**Table of formation energy and shear modulus for crystals of space group C2**

The table below holds the formation energy and shear modulus of 16 crystals of space group C2. All values were calculated with PBEsol in the unnamed plane-wave code.

| crystal | formation energy (eV/atom) | shear modulus (GPa) |
|---|---|---|
| Al2GaInB2Sb6 | 0.22 | 31.5 |
| Zn2Ge2Sb3P | -0.01 | 32.5 |
| Cd2As3P | -0.05 | 22.2 |
| AuSnAs | -0.08 | 23.2 |
| Mg2Ge2As3P | -0.25 | 26.0 |
| Ga3In2N5 | -0.32 | 80.0 |
| AlAgSiTe2Se2 | -0.34 | 19.2 |
| InCuSeS | -0.40 | 21.3 |
| TiNbSi3Ge | -0.61 | 125.2 |
| Li2Al2SeS3 | -1.23 | 20.2 |
| Fe2TeSO8F2 | -1.27 | 31.8 |
| SiGe2SnO8 | -1.87 | 19.4 |
| Si3CO8 | -2.35 | 49.6 |
| Si3SnO8 | -2.47 | 23.1 |
| LaYNb2O8 | -3.22 | 59.9 |
| LaYTa2O8 | -3.30 | 68.5 |

No crystal in the table exceeds the shear modulus of TiNbSi3Ge (125.2 GPa), and none falls below that of AlAgSiTe2Se2 (19.2 GPa). No clear relation between formation energy and shear modulus emerges from the table.